Densities of states near the Fermi level of crystals that contain nickel

Calculation setup: r2SCAN, code VASP. The table gives densities of states near the Fermi level for 16 crystals that contain nickel. Before these calculations, all crystal structures were relaxed with PBEsol. The mean atomic mass is not a calculated result. It follows directly from the formula.

```
crystal              mean atomic mass (u)  DOS within 0.2 eV of the Fermi level (states/eV per atom)
Al3Ni (P2_1/m)                       34.9                                                       0.37
CoNiB (Fmmm)                         42.8                                                       0.80
Al2CoNi (Pmma)                       42.9                                                       0.53
Al2NiCu (P4/mmm)                     44.1                                                       0.21
Ti3Co2NiSi3 (Amm2)                   44.9                                                       0.65
NiRuSi4 (R-3m)                       45.4                                                       0.32
Ti3Ni5 (Im-3m)                       54.6                                                       1.10
Al5NiPt (R3m)                        55.5                                                       0.36
Al4NiCu2Ir (Pmm2)                    60.7                                                       0.31
NiCu5 (P4/mmm)                       62.7                                                       0.42
CoNiPbS4 (Cm)                        64.7                                                       0.49
FeCoNiPd (Pmmm)                      70.0                                                       0.45
LaNi2 (cubic Laves)                  85.4                                                       0.56
Ni3Ag3Sn2 (Pmm2)                     92.1                                                       0.56
NiPtSi (Amm2)                        94.0                                                       0.21
Fe2Ni3Au3 (Pmmm)                    109.8                                                       0.87
```

There is no discernible trend of density of states near the Fermi level with mean atomic mass among these entries. With mean atomic mass at 44.1 u and 44.9 u, Al2NiCu and Ti3Co2NiSi3 are almost equal there, yet their density of states near the Fermi level differs: 0.21 states/eV per atom against 0.65 states/eV per atom. Splitting the table, the 3 crystals that contain copper average 0.31 states/eV per atom in density of states near the Fermi level, against 0.56 states/eV per atom for all others.